**Films with (100) faces: surface energy and density of states near the Fermi level**

This table contains 16 films with (100) faces. Their surface energy and density of states near the Fermi level were computed with r2SCAN in GPAW.

| crystal | crystal structure | film | surface energy (J/m²) | DOS within 0.2 eV of the Fermi level (states/eV per atom) |
|---|---|---|---|---|
| Ba2Bi(100) | I4/mmm | 10.4 Å | 0.4 | 0.567 |
| Cd(100) | I4/mmm | 13.4 Å | 0.6 | 0.327 |
| SrCu2Sb2(100) | P4/nmm | 9.1 Å | 0.6 | 0.421 |
| SrSnP(100) | P4/nmm | 8.6 Å | 0.8 | 0.324 |
| SrAl4(100) | I4/mmm | 6.6 Å | 0.9 | 0.521 |
| Ti2SiGe(100) | C2/m | 8.7 Å | 1.1 | 0.632 |
| TiRuO4(100) | P-42_1m | 4.6 Å | 1.4 | 1.015 |
| TiSi(100) | Cmmm | 5.4 Å | 1.7 | 0.821 |
| Al6CuRu2(100) | C2/m | 12.5 Å | 1.7 | 0.358 |
| CoPtSiGe(100) | Pmn2_1 | 7.0 Å | 1.9 | 0.600 |
| AlCu3Pt4(100) | I4/mmm | 5.9 Å | 2.0 | 0.409 |
| W2MoSi6(100) | Fmmm | 9.1 Å | 2.4 | 0.437 |
| NiRuMo(100) | C2/m | 9.3 Å | 2.5 | 0.940 |
| HfSi(100) | Pnma | 10.3 Å | 2.6 | 0.477 |
| RuB2(100) | Pmmn | 18.5 Å | 2.7 | 0.226 |
| Nb2Mo3(100) | C2/m | 12.9 Å | 2.8 | 0.655 |

Values of density of states near the Fermi level extend from 0.226 states/eV per atom, calculated for RuB2(100), up to 1.015 states/eV per atom, calculated for TiRuO4(100). The density of states near the Fermi level and the surface energy vary largely independently of each other in the table. For the 3 crystals that contain titanium, the mean density of states near the Fermi level amounts to 0.823 states/eV per atom. For all others it is 0.482 states/eV per atom.